## Density and volume per atom calculated for crystals of space group P6_3/mmc that contain osmium

The following table summarizes the density and volume per atom of 6 crystals of space group P6_3/mmc that contain osmium, as calculated with VASP at the r2SCAN level. The mean atomic mass is included for reference and is derived from the chemical formula rather than from the calculations.

```
crystal,density (g/cm³),mean atomic mass (u),volume per atom (Å³)
ScOs2,14.230,142,16.547
TiOs2,15.199,143,15.599
YOs2,14.530,156,17.881
ZrOs2,15.592,157,16.745
LuOs2,17.752,185,17.319
HfOs2,18.772,186,16.481
```

No consistent trend linking the mean atomic mass to the volume per atom can be identified from the values listed. The volume per atom ranges from 15.599 Å³ for TiOs2 to 17.881 Å³ for YOs2. No monotonic trend in the volume per atom is observed down the group in the series TiOs2 15.599 Å³, ZrOs2 16.745 Å³, HfOs2 16.481 Å³.